# Survey of band gap, electron affinity, mean nearest-neighbour distance and surface energy in films with (11-20) faces that contain carbon

For 11 films with (11-20) faces that contain carbon, the band gap, electron affinity, mean nearest-neighbour distance and surface energy were calculated with PBEsol in the unnamed plane-wave code. The results follow.

```
crystal	crystal structure	film	band gap (eV)	electron affinity (eV)	mean nearest-neighbour distance (Å)	surface energy (J/m²)
SiC2(11-20)	P3m1	5.9 Å	0.4	4.753	1.6179	1.592
WMoSi2C4(11-20)	P3m1	4.6 Å	0.2	4.717	1.8728	2.226
WSiC2(11-20)	P3m1	4.6 Å	0.2	4.691	1.8753	2.270
In2CS(11-20)	P3m1	7.6 Å	0.5	4.470	2.2347	0.830
Si4GeC(11-20)	P3m1	3.6 Å	0.6	4.401	2.0476	0.698
Si2GeC(11-20)	R3m	3.4 Å	0.7	4.213	1.9896	0.531
TaSiC2(11-20)	P3m1	6.4 Å	0.1	4.083	1.8970	2.227
Al2TeC(11-20)	R3m	9.1 Å	0.4	4.028	2.0999	0.526
ZrSiC2(11-20)	P3m1	6.6 Å	0.2	3.693	1.9403	1.355
CdCN2(11-20)	R-3m	12.3 Å	2.2	2.774	1.4945	0.483
K2PtC2(11-20)	P-3m1	7.6 Å	0.3	2.363	2.0220	0.428
```

Where the electron affinity is larger, the surface energy is mostly higher too. Compare In2CS(11-20) and TaSiC2(11-20). The electron affinity is larger for In2CS(11-20) (4.470 eV) than for TaSiC2(11-20) (4.083 eV), while the surface energy is lower for In2CS(11-20) (0.830 J/m²) than for TaSiC2(11-20) (2.227 J/m²).